Density and volume per atom for a set of crystals with the cubic perovskite structure

I ran PBE calculations in VASP for 6 crystals with the cubic perovskite structure, and the table below gives the density and volume per atom that came out of them. I included the mean atomic mass, though it comes from the formula alone and not from the calculations.

| crystal | mean atomic mass (u) | density (g/cm³) | volume per atom (Å³) |
|---|---|---|---|
| LiBeF3 | 15 | 2.7 | 8.9 |
| TaPtS3 | 94 | 7.3 | 21.4 |
| NaYbF3 | 51 | 6.0 | 14.0 |
| RuMoGe3 | 83 | 6.7 | 20.5 |
| SrAlH3 | 24 | 2.0 | 19.3 |
| TaCrS3 | 66 | 5.0 | 21.9 |

The mean atomic mass follows the volume per atom fairly well, in the sense that crystals whose volume per atom is larger mostly have a higher mean atomic mass too. SrAlH3 and NaYbF3 go against the trend. With a volume per atom of 19.3 Å³, SrAlH3 lies above NaYbF3 at 14.0 Å³, while its mean atomic mass is lower, at 24 u against 51 u. The largest volume per atom belongs to TaCrS3 and the smallest volume per atom belongs to LiBeF3, with values of 21.9 Å³ and 8.9 Å³.